## Calculated densities of states at the Fermi level for crystals of space group P3m1

The table gives densities of states at the Fermi level of 6 crystals of space group P3m1. These are calculated values, obtained with LDA in VASP. Structures were not relaxed in these runs. They had been relaxed earlier with rVV10. Note on the mass column: it is taken from the formula and was not calculated.

```
crystal     mean atomic mass (u)  DOS at the Fermi level (states/eV per atom)
VGe2PS5                       43                                         0.67
Mn2PCl                        44                                         0.45
Mn2PBr                        55                                         0.57
Mn2PI                         67                                         0.59
ScGaGe2Te5                   100                                         0.44
GaInGe2Te5                   108                                         0.41
```

- In most cases, a higher mean atomic mass goes with a lower density of states at the Fermi level.
- Mn2PI and Mn2PCl do not fit. With 67 u against 44 u, Mn2PI has the higher mean atomic mass. Its density of states at the Fermi level, 0.59 states/eV per atom, is nonetheless higher than that of Mn2PCl, 0.45 states/eV per atom.
- Moving down the group in Mn2PCl 0.45 states/eV per atom, Mn2PBr 0.57 states/eV per atom, Mn2PI 0.59 states/eV per atom, the density of states at the Fermi level increases every time.